This table holds the maximum shift of a host atom, maximum atomic spin moment, maximum gap near the Fermi level and outward shift of the neighbours for 9 point defects in crystals that contain fluorine. None of it is measured: the numbers were computed with PBEsol, using the unnamed plane-wave code.

| crystal | crystal structure | defect | max. shift of a host atom (Å) | max. spin moment of an atom (μB) | max. gap near the Fermi level (eV) | mean outward shift of neighbours (Å) |
|---|---|---|---|---|---|---|
| MnNiF6 | R-3 | Mn-on-Ni antisite, cell of 32 atoms | 0.042 | 3.6 | 0.297 | 0.0 |
| CuGeF6 | P-1 | Cu vacancy, cell of 31 atoms | 0.282 | 1.1 | 3.610 | 0.1 |
| KBe2BO3F2 | R32 | B vacancy, cell of 35 atoms | 0.358 | 0.7 | 4.643 | 0.1 |
| Na4CuPdF8 | P-1 | F vacancy (site 3 of 4), cell of 27 atoms | 0.756 | 0.7 | 1.333 | 0.1 |
| CuSnF6 | P-1 | F vacancy (site 3 of 3), cell of 31 atoms | 0.612 | 0.6 | 0.901 | 0.1 |
| LaOF | R-3m | La vacancy, cell of 23 atoms | 0.243 | 0.6 | 4.638 | 0.2 |
| K2TiF6 | P-3m1 | K vacancy, cell of 26 atoms | 0.198 | 0.1 | 4.985 | 0.1 |
| CaF2 | Pnma | F vacancy (3-fold site), cell of 23 atoms | 0.045 | 0.0 | 5.431 | 0.0 |
| RbKAl2F8 | Cmmm | F vacancy (site 3 of 3), cell of 23 atoms | 0.067 | 0.0 | 4.687 | 0.0 |

The largest maximum shift of a host atom belongs to the F vacancy in Na4CuPdF8, with 0.756 Å, and the smallest maximum shift of a host atom to the Mn-on-Ni antisite in MnNiF6, with 0.042 Å. The outward shift of the neighbours and the maximum shift of a host atom mostly rise together here, with a few crystals out of step. An exception to watch for is the La vacancy in LaOF. Its outward shift of the neighbours of 0.2 Å is above the 0.1 Å of the F vacancy in Na4CuPdF8, and still its maximum shift of a host atom (0.243 Å) is smaller than that of the F vacancy in Na4CuPdF8 (0.756 Å).